Bulk modulus, longitudinal speed of sound and maximum zone-centre phonon frequency without LO shift of crystals of space group Immm

We calculated the bulk modulus, longitudinal speed of sound and maximum zone-centre phonon frequency without LO shift of 10 crystals of space group Immm with SevenNet-l3i5 in SevenNet 0.13.0. The results are collected in the table below.

```
crystal     bulk modulus (GPa)  longitudinal speed of sound (km/s)  max. phonon at Γ, no LO shift (cm⁻¹)
RuSi3O8                  298.9                                10.0                                 856.0
Sc4InN5                  191.8                                 8.2                                 607.7
WSi3O8                   241.2                                 8.1                                 941.7
Mg5Zn2O7                 151.3                                 7.8                                 575.9
Hf2TiC3                  240.0                                 6.8                                 658.2
Hf3V2N5                  248.5                                 5.8                                 513.3
Hf3WO8                   198.2                                 5.6                                 722.1
CoMo3                    240.7                                 5.5                                 222.4
Ni2Pd                    178.0                                 5.1                                 214.7
CuAg2PtSn2                76.5                                 3.0                                 158.8
```

As a rule of thumb for this table, the higher the maximum zone-centre phonon frequency without LO shift, the higher the longitudinal speed of sound. Not every pair of crystals follows it. Compare Hf3WO8 and Mg5Zn2O7. Hf3WO8 has the higher maximum zone-centre phonon frequency without LO shift, 722.1 cm⁻¹ against 575.9 cm⁻¹. Its longitudinal speed of sound, however, is lower: 5.6 km/s against 7.8 km/s. Among these crystals, the longitudinal speed of sound ranges from 3.0 km/s for CuAg2PtSn2 to 10.0 km/s for RuSi3O8.